Below are the elastic constant C33, mean nearest-neighbour distance, formation energy and elastic constant C11 for 9 crystals that contain zirconium. I obtained every value from PET-OMat-S calculations run in UPET.

```
crystal            C33 (GPa)  mean nearest-neighbour distance (Å)  formation energy (eV/atom)  C11 (GPa)
ZrVHg (I4mm)             137                                 2.92                        0.17        151
ZrWTe8 (P422)             63                                 2.88                       −0.28         60
Zr2NiAg (P4/mmm)         155                                 2.83                       −0.19        118
ZrTiCrC (P-6m2)          204                                 2.35                       −0.17        225
Zr3CN (R3m)              308                                 2.28                       −1.15        327
ZrCdSbN (P3m1)            91                                 2.28                       −0.05         37
ZrWN2 (P6_3/mmc)         633                                 2.24                       −0.82        486
Zr3CrMo4N8 (P3m1)        551                                 2.19                       −0.76        383
ZrTiC2 (P6_3mc)          187                                 2.05                       −0.36        222
```

I find the highest formation energy for ZrVHg, at 0.17 eV/atom, and the lowest formation energy for Zr3CN, at −1.15 eV/atom. As far as I can see, the formation energy tends to run against the elastic constant C33: where the elastic constant C33 is higher, the formation energy is usually lower. The trend does not hold for ZrVHg and ZrWTe8. Although the elastic constant C33 of ZrVHg is higher (137 GPa compared with 63 GPa), its formation energy of 0.17 eV/atom is higher than the −0.28 eV/atom of ZrWTe8. The 4 crystals that contain nitrogen have a mean formation energy of −0.69 eV/atom, while the others average −0.17 eV/atom.